Listed here are 6 point defects in crystals that contain germanium together with their gap between filled and empty levels and maximum atomic spin moment. All values were obtained from PBEsol calculations carried out in Quantum ESPRESSO 7.5.

| crystal | crystal structure | defect | gap between filled and empty levels (eV) | max. spin moment of an atom (μB) |
|---|---|---|---|---|
| YNbGe2O8 | I-4 | Nb interstitial, cell of 25 atoms | 0.00 | 0.187 |
| GeO2 | P3_221 | 11.1% Bi | 0.09 | 0.188 |
| TiSiGe2N4O2 | P1 | 8.33% C | 0.99 | 0.381 |
| Ge2SiN4 | I-42d | Ge vacancy, cell of 27 atoms | 0.00 | 0.435 |
| Li2ZnGeO4 | Pc | 12.5% N | 0.45 | 0.542 |
| Ge3Sn3N8 | Pm | Sn vacancy (site 1 of 3), cell of 27 atoms | 0.00 | 0.615 |

A trend linking the maximum atomic spin moment to the gap between filled and empty levels cannot be discerned among these values.